For 15 crystals of space group R3m that contain phosphorus, the band gap and lattice parameter a given here were calculated with optB88-vdW, using SIESTA. The column for mean atomic mass needs no calculation, since it follows from the chemical formula.

<table>
<tr><th>crystal</th><th>band gap (eV)</th><th>mean atomic mass (u)</th><th>a (Å)</th></tr>
<tr><td>NaPO3</td><td>2.538</td><td>20.4</td><td>5.4897</td></tr>
<tr><td>Al7Sb3P4</td><td>0.443</td><td>48.4</td><td>4.1331</td></tr>
<tr><td>B7Sb3P4</td><td>0.295</td><td>40.3</td><td>3.4822</td></tr>
<tr><td>GaInP2</td><td>0.379</td><td>61.6</td><td>4.0835</td></tr>
<tr><td>In7Sb3P4</td><td>0.000</td><td>92.4</td><td>4.4408</td></tr>
<tr><td>InPO3</td><td>0.578</td><td>38.8</td><td>5.5414</td></tr>
<tr><td>ScNbPS2</td><td>0.000</td><td>46.6</td><td>3.5611</td></tr>
<tr><td>GaInSbP</td><td>0.000</td><td>84.3</td><td>4.3250</td></tr>
<tr><td>GaBAsP</td><td>0.890</td><td>46.6</td><td>3.6805</td></tr>
<tr><td>Al5As3P2</td><td>1.554</td><td>42.2</td><td>4.0063</td></tr>
<tr><td>AlIn4P5</td><td>0.702</td><td>64.1</td><td>4.1727</td></tr>
<tr><td>In5As3P2</td><td>0.000</td><td>86.1</td><td>4.3236</td></tr>
<tr><td>Ga2In2As3P</td><td>0.000</td><td>78.1</td><td>4.2046</td></tr>
<tr><td>AgPO3</td><td>1.161</td><td>37.4</td><td>5.5084</td></tr>
<tr><td>InBSbP</td><td>0.545</td><td>69.6</td><td>3.9827</td></tr>
</table>

The mean atomic mass and the band gap tend to move in opposite directions: a higher mean atomic mass usually comes with a smaller band gap. For AlIn4P5 (mean atomic mass 64.1 u, band gap 0.702 eV) and B7Sb3P4 (mean atomic mass 40.3 u, band gap 0.295 eV), the tendency fails: the higher mean atomic mass belongs to AlIn4P5, yet its band gap is larger. The tendency is broken again by InBSbP and ScNbPS2. With 69.6 u, the mean atomic mass of InBSbP is higher than the 46.6 u of ScNbPS2, whereas its band gap is larger, at 0.545 eV compared with 0.000 eV. For the 3 crystals in the table that contain oxygen, the mean band gap comes to 1.426 eV. The remaining crystals have a mean of 0.401 eV.